# Computed ionisation energy, electron affinity and minimum direct gap for films with (0001) faces

We calculate the ionisation energy, electron affinity and minimum direct gap of 11 films with (0001) faces with WC, using GPAW 26.7.0, and collect the results in the table below. The calculations start from structures relaxed with PBE.

| crystal | crystal structure | film | ionisation energy (eV) | electron affinity (eV) | minimum direct gap (eV) |
|---|---|---|---|---|---|
| SiO2(0001) | – | 9 Å, O at the surface | 8.40 | 4.750 | 3.69 |
| GeO2(0001) | P3_221 | 9.6 Å | 8.15 | 4.767 | 3.50 |
| AlGaO3(0001) | R-3 | 4.5 Å | 6.01 | 3.275 | 2.73 |
| Si5Se2O8(0001) | – | 9 Å, Se at the surface | 6.43 | 4.069 | 2.36 |
| SnO2(0001) | P3_221 | 10.6 Å | 7.51 | 5.785 | 1.73 |
| Si(0001) | P6_3/mmc | 6.4 Å, H-capped | 4.74 | 3.613 | 1.63 |
| Si3N4(0001) | P6_3/m | 4.4 Å | 5.89 | 4.646 | 1.34 |
| SrCd2P2(0001) | P-3m1 | 14.6 Å | 4.27 | 3.666 | 0.60 |
| Rh2O3(0001) | R-3c | 9.3 Å | 4.99 | 4.581 | 0.41 |
| Ge3N4(0001) | P6_3/m | 4.7 Å | 6.16 | 5.768 | 0.39 |
| CsRb2Bi(0001) | – | 12 Å, Cs at the surface | 1.93 | 1.777 | 0.30 |

With 3.69 eV, SiO2(0001) tops the table in minimum direct gap, and CsRb2Bi(0001) comes last with 0.30 eV. The ionisation energy mostly increases along with the minimum direct gap: a larger minimum direct gap usually comes with a higher ionisation energy. The tendency does not hold for Si(0001) and Ge3N4(0001). With a minimum direct gap of 1.63 eV, Si(0001) exceeds Ge3N4(0001) (0.39 eV) in this respect, but its ionisation energy of 4.74 eV is lower than that of Ge3N4(0001), which is 6.16 eV. AlGaO3(0001) and SnO2(0001) form a further counterexample. Although AlGaO3(0001) has the larger minimum direct gap (2.73 eV versus 1.73 eV), it has a lower ionisation energy, with 6.01 eV against 7.51 eV for SnO2(0001).